For 9 crystals that contain oxygen, the minimum direct gaps were calculated with vdW-DF-cx, using VASP, and are collected in the table that follows. It should be mentioned that the crystal structures had been relaxed with HSE06 before these values were calculated. The mean atomic mass in the table is not a result of the calculations. It follows directly from the chemical formula.

```
crystal    structure  mean atomic mass (u)  minimum direct gap (eV)
MgGeO3           R-3                 28.99                      4.4
ScTaO4          P2/c                 48.32                      4.1
ScVO4         I4_1/a                 26.65                      2.5
BaCaTi2O6       Pmm2                 36.91                      2.5
BaSrTi2O6       Pmm2                 41.67                      2.4
BaTi2PbO6       Pmm2                 53.63                      2.2
SnO2            Pbcn                 50.24                      1.5
SnO2          rutile                 50.24                      1.2
InCuO2          R-3m                 52.59                      0.8
```

The minimum direct gap is largest for MgGeO3, which reaches 4.4 eV, and smallest for InCuO2, which has 0.8 eV. On the whole, crystals with a higher mean atomic mass have a smaller minimum direct gap. Consider, as a counterexample, BaTi2PbO6 and SnO2 (rutile). The mean atomic mass is 53.63 u for BaTi2PbO6 and 50.24 u for SnO2 (rutile), whereas the minimum direct gap is 2.2 eV and 1.2 eV, so the minimum direct gap of BaTi2PbO6 is larger despite its higher mean atomic mass.